Calculated outward shift of the neighbours, maximum shift of a host atom and maximum gap near the Fermi level of point defects in crystals that contain indium

For a first look at point defects in crystals that contain indium, the table shows the outward shift of the neighbours, maximum shift of a host atom and maximum gap near the Fermi level of 12 of them, as calculated with r2SCAN in VASP 6.6.1.

```
crystal     crystal structure                                                     defect  mean outward shift of neighbours (Å)  max. shift of a host atom (Å)  max. gap near the Fermi level (eV)
InB4Sb4P                  I-4                               Sb vacancy, cell of 29 atoms                                  0.01                            2.4                                 0.4
In4Sb3P                  Pmm2                 Sb vacancy (site 2 of 2), cell of 31 atoms                                 -0.11                            0.7                                 0.5
In2CdSe4                P-42m                               Cd vacancy, cell of 27 atoms                                 -0.52                            0.7                                 0.8
Sc2AlInO6                  R3                  O vacancy (site 2 of 2), cell of 39 atoms                                  0.00                            0.3                                 2.2
AlGaIn2Sb4              P-4m2                               Al vacancy, cell of 31 atoms                                 -0.23                            0.2                                 0.3
ScAl2InO6                  R3          In-on-Al antisite (site 1 of 2), cell of 40 atoms                                  0.18                            0.2                                 4.1
AlGa3In4N8               P3m1                  N vacancy (site 4 of 8), cell of 47 atoms                                 -0.05                            0.2                                 0.7
Sc2AlIn3N6                 Pm  N vacancy (next to 2 Al, 3 In and 1 Sc), cell of 23 atoms                                  0.03                            0.2                                 1.1
AlInO3                    R3c                               In vacancy, cell of 39 atoms                                  0.13                            0.2                                 2.4
ScInN2                   R-3m                               Sc vacancy, cell of 27 atoms                                  0.17                            0.2                                 2.7
ScAlInN3                 P3m1                        Al-on-In antisite, cell of 24 atoms                                 -0.12                            0.1                                 2.0
YSc2InN4                 P2/m          In-on-Sc antisite (site 1 of 2), cell of 32 atoms                                  0.05                            0.1                                 1.3
```

Crystals with a larger outward shift of the neighbours mostly have a larger maximum gap near the Fermi level as well. The trend is not followed by the Sb vacancy in InB4Sb4P and the Al-on-In antisite in ScAlInN3. The outward shift of the neighbours of the Sb vacancy in InB4Sb4P is larger (0.01 Å, against -0.12 Å for the Al-on-In antisite in ScAlInN3), while the maximum gap near the Fermi level of the Sb vacancy in InB4Sb4P, at 0.4 eV, is smaller than the 2.0 eV of the Al-on-In antisite in ScAlInN3. We find the same kind of exception for the Sb vacancy in In4Sb3P and the Cd vacancy in In2CdSe4. With -0.11 Å, the Sb vacancy in In4Sb3P has the larger outward shift of the neighbours, while the Cd vacancy in In2CdSe4 has -0.52 Å. The maximum gap near the Fermi level of the Sb vacancy in In4Sb3P, however, is smaller: 0.5 eV against 0.8 eV for the Cd vacancy in In2CdSe4.